## Calculated mean nearest-neighbour distance and formation energy of crystals that contain palladium

In this section we compare 18 crystals that contain palladium. With PBEsol in VASP, we calculate their mean nearest-neighbour distance and formation energy, which the table lists. The mean atomic mass is listed for reference. It was not computed. It is fixed by the formula.

```
crystal,mean nearest-neighbour distance (Å),mean atomic mass (u),formation energy (eV/atom)
Pd2Pt3 (C2/m),2.73,159.62,-0.032
AgAuPd2Sn2 (P-3m1),2.73,125.85,-0.313
NiPdPt (P3m1),2.57,120.06,-0.008
In2NiPdSn4 (P-3m1),2.69,108.70,-0.231
PdPtIrSi3 (P4mm),2.60,96.33,-0.325
CuPd3 (Cu3Au type),2.69,95.70,-0.063
PdIrSi2 (Pmn2_1),2.40,88.70,-0.718
Pd4SiGe (Pmn2_1),2.42,87.73,-0.654
Ni4CuPdSn2 (R-3m),2.52,80.27,-0.232
Pd3PtSe4S4 (P-1),2.29,79.87,-0.290
Pd2SiGe (P2_1/c),2.45,78.39,-0.568
Ni3Pd3Si2 (Pmmm),2.53,68.94,-0.452
Y3Al3NiPd2 (P-6),2.71,68.80,-0.781
K2PdAs2 (Cmcm),2.81,66.89,-0.490
ZnAlPd (half-Heusler),2.54,66.26,-0.399
Co3PdSi3Ge (Pm),2.29,55.01,-0.541
Li2PdPbO4 (I-4m2),2.16,48.94,-1.202
Co3PdSi8 (Cmmm),2.30,42.32,-0.520
```

Start with the extremes. NiPdPt has the highest formation energy in the table, at -0.008 eV/atom. Li2PdPbO4 has the lowest, at -1.202 eV/atom. A rough rule holds in this set. A higher formation energy tends to come with a higher mean atomic mass. Treat it as a tendency only. The trend does not hold for every pair. Compare ZnAlPd with PdIrSi2. The formation energy of ZnAlPd is -0.399 eV/atom, that of PdIrSi2 is -0.718 eV/atom. But the mean atomic mass of ZnAlPd is lower, at 66.26 u against 88.70 u. A further case is Co3PdSi8 versus Y3Al3NiPd2. Co3PdSi8 has the higher formation energy, -0.520 eV/atom compared with -0.781 eV/atom. Even so, its mean atomic mass is lower. It comes to 42.32 u, while Y3Al3NiPd2 has 68.80 u.